## Computed maximum shift of a host atom, maximum atomic spin moment and defect formation energy for tantalum vacancies

For 8 tantalum vacancies, the maximum shift of a host atom, maximum atomic spin moment and defect formation energy have been calculated with PBEsol, using Quantum ESPRESSO. The results are collected in the table below.

| crystal | crystal structure | defect | max. shift of a host atom (Å) | max. spin moment of an atom (μB) | defect formation energy (eV) |
|---|---|---|---|---|---|
| Ta3NbO10 | P1 | Ta vacancy (site 1 of 3), cell of 27 atoms | 1.7 | 0.3 | 13.32 |
| ScTaO4 | Pc | Ta vacancy, cell of 23 atoms | 1.0 | 0.5 | 14.11 |
| YTaO4 | P2/c | Ta vacancy, cell of 23 atoms | 0.7 | 0.8 | 17.64 |
| LiTaO3 | R3c | Ta vacancy, cell of 39 atoms | 0.7 | 0.8 | 18.49 |
| YScTa2O8 | P2 | Ta vacancy (site 2 of 2), cell of 23 atoms | 0.7 | 1.1 | 17.67 |
| TaVO4 | Cmmm | Ta vacancy, cell of 23 atoms | 0.3 | 0.7 | 4.43 |
| KTaO3 | cubic perovskite | Ta vacancy, cell of 34 atoms | 0.2 | 0.4 | 18.71 |
| TaCoW2 | F-43m | Ta vacancy, cell of 31 atoms | 0.1 | 1.2 | 2.89 |

The values of defect formation energy are bounded by those of the Ta vacancy in KTaO3 and the Ta vacancy in TaCoW2, at 18.71 eV and 2.89 eV respectively. The data do not show any evident connection between the defect formation energy and the maximum atomic spin moment. The Ta vacancy in LiTaO3 and the Ta vacancy in KTaO3 show that a similar defect formation energy need not imply a similar maximum atomic spin moment: their defect formation energies are 18.49 eV and 18.71 eV, their maximum atomic spin moments 0.8 μB and 0.4 μB. The defects are neutral, and their energies refer to atoms exchanged with the pure elements.